## Crystals with the zinc-blende structure compared by lattice parameter a and density

For 9 crystals with the zinc-blende structure, lattice parameter a and density were calculated with PBE in VASP and are tabulated below. The column of mean atomic mass follows directly from each formula.

```
crystal  mean atomic mass (u)   a (Å)  density (g/cm³)
TaN                        97  4.7596            12.01
TaF                       100  4.9319            11.07
NbSb                      107  6.2931             5.72
PrB                        76  5.6729             5.52
ErCl                      101  6.2891             5.41
SrO                        52  5.6251             3.87
MgO                        20  4.6035             2.74
CaO                        28  5.2529             2.57
AlC                        19  4.6554             2.57
```

Extremes of lattice parameter a: NbSb at 6.2931 Å and MgO at 4.6035 Å. Lattice parameter a and mean atomic mass tend to increase together across the table. PrB and TaF run against this trend. The lattice parameter a of PrB is larger (5.6729 Å against 4.9319 Å), but its mean atomic mass is lower (76 u against 100 u). The lattice parameter a grows monotonically down the group (MgO 4.6035 Å, CaO 5.2529 Å, SrO 5.6251 Å).

PBE usually gives volumes slightly larger than measured, and so densities slightly too low.